## Density of states near the Fermi level, band gap, mean nearest-neighbour distance and density for a set of crystals of space group P-43m

The table lists the density of states near the Fermi level, band gap, mean nearest-neighbour distance and density of 12 crystals of space group P-43m. All values were calculated with PBEsol in VASP. Band gaps calculated with PBEsol are usually smaller than measured ones.

```
crystal   DOS within 0.2 eV of the Fermi level (states/eV per atom)  band gap (eV)  mean nearest-neighbour distance (Å)  density (g/cm³)
Co4N                                                           1.09          0.000                               1.7402             8.31
Rb4WS4                                                         1.08          0.000                               2.7476             3.77
Pd4SnN4                                                        0.93          0.000                               2.1551             7.91
Ni4N                                                           0.89          0.000                               1.7334             8.01
Ti4Ge3C                                                        0.81          0.000                               2.1719             4.33
Mn4Se3S                                                        0.55          0.000                               2.4362             4.33
Ta3SiC4                                                        0.54          0.000                               1.9762             9.87
Mg4ReN4                                                        0.54          0.000                               2.0650             5.04
W4GeC3                                                         0.47          0.000                               2.1010            11.66
Ga3SbN4                                                        0.28          0.000                               2.0160             6.16
Al3SbAs4                                                       0.27          0.000                               2.5078             4.15
SiGe4Sn3                                                       0.03          0.000                               2.5167             5.28
```

At the top of the range in mean nearest-neighbour distance stands Rb4WS4, with 2.7476 Å. At the bottom stands Ni4N, with 1.7334 Å. The density and the mean nearest-neighbour distance tend to move in opposite directions. Where the density is higher, the mean nearest-neighbour distance is mostly smaller. The tendency fails for W4GeC3 and Ni4N. Of the two, W4GeC3 has the higher density, with 11.66 g/cm³ against 8.01 g/cm³. But the mean nearest-neighbour distance of W4GeC3 is larger: 2.1010 Å against 1.7334 Å.